### Crystals of space group F-43m compared by density and mean nearest-neighbour distance

For 12 crystals of space group F-43m, we calculated the density and mean nearest-neighbour distance with PBE, using CP2K, and collect the results here. Unlike the other columns, the mean atomic mass follows directly from the formula. As with all such calculations, it remains open whether all of these crystals can be made. Several exist only on paper.

| crystal | density (g/cm³) | mean atomic mass (u) | mean nearest-neighbour distance (Å) |
|---|---|---|---|
| HfTaZnRe | 14.86 | 152.76 | 2.8094 |
| ZnNiAuPd | 12.26 | 106.87 | 2.6588 |
| AlNiCuPt | 10.84 | 86.08 | 2.5776 |
| LuYMgOs | 9.23 | 119.60 | 3.0346 |
| LiMgCdPd | 5.97 | 62.52 | 2.8263 |
| PbBIF4 | 5.51 | 60.13 | 1.9669 |
| KLaTiNbO6 | 5.40 | 41.48 | 2.1551 |
| SnTeS | 5.12 | 92.79 | 2.7620 |
| CrFeNi4S8 | 4.67 | 42.79 | 2.1902 |
| Li2AlPd | 4.28 | 36.82 | 2.6478 |
| CsKTaCl6 | 3.32 | 62.85 | 2.6999 |
| RbClO4 | 2.54 | 30.82 | 1.7842 |

On the whole, entries whose mean atomic mass is higher also show a larger mean nearest-neighbour distance. Despite a mean atomic mass of 106.87 u, higher than the 62.52 u of LiMgCdPd, ZnNiAuPd has a mean nearest-neighbour distance of 2.6588 Å, which is smaller than the 2.8263 Å of LiMgCdPd. Another exception is PbBIF4. Compared with Li2AlPd, it has a higher mean atomic mass, 60.13 u against 36.82 u, yet a mean nearest-neighbour distance that is smaller, 1.9669 Å against 2.6478 Å. In this set, the mean nearest-neighbour distance is largest for LuYMgOs (3.0346 Å) and smallest for RbClO4 (1.7842 Å).